# Computed maximum zone-centre phonon frequency without LO shift, mean nearest-neighbour distance and formation energy across crystals of three elements

Calculations with PBEsol, carried out in Quantum ESPRESSO, give the maximum zone-centre phonon frequency without LO shift, mean nearest-neighbour distance and formation energy of the 10 crystals of three elements listed below. The mean atomic mass follows from the chemical formula alone and is not a result of the calculations.

```
crystal      structure  max. phonon at Γ, no LO shift (cm⁻¹)  mean atomic mass (u)  mean nearest-neighbour distance (Å)  formation energy (eV/atom)
HfSiO4           F-43m                               1067.32                  45.1                                 1.68                       -3.10
Li5SbO5           C2/m                                674.29                  21.5                                 1.97                       -1.92
MgSiAs2          I-42d                                389.78                  50.6                                 2.43                       -0.29
VRuSi     half-Heusler                                291.90                  60.0                                 2.45                       -0.25
CuPtMo6           Pm-3                                272.85                 104.3                                 2.49                       -0.01
RuWSi     half-Heusler                                319.26                 104.3                                 2.50                       -0.18
Ag2PdBr4        P4/mmm                                275.89                  91.7                                 2.60                       -0.31
TiAlCu            P3m1                                299.16                  46.1                                 2.65                       -0.07
ZnAgSb    half-Heusler                                150.98                  98.3                                 2.75                        0.08
TaNb2W5         I4/mmm                                265.37                 160.7                                 2.77                       -0.08
```

On the whole, a higher maximum zone-centre phonon frequency without LO shift goes with a smaller mean nearest-neighbour distance in this table. For TiAlCu and CuPtMo6 the tendency does not hold. With 299.16 cm⁻¹, the maximum zone-centre phonon frequency without LO shift of TiAlCu is higher than the 272.85 cm⁻¹ of CuPtMo6, yet its mean nearest-neighbour distance, 2.65 Å, is larger than 2.49 Å. With 1067.32 cm⁻¹, HfSiO4 shows the highest maximum zone-centre phonon frequency without LO shift of the set, whereas ZnAgSb, at 150.98 cm⁻¹, shows the lowest maximum zone-centre phonon frequency without LO shift.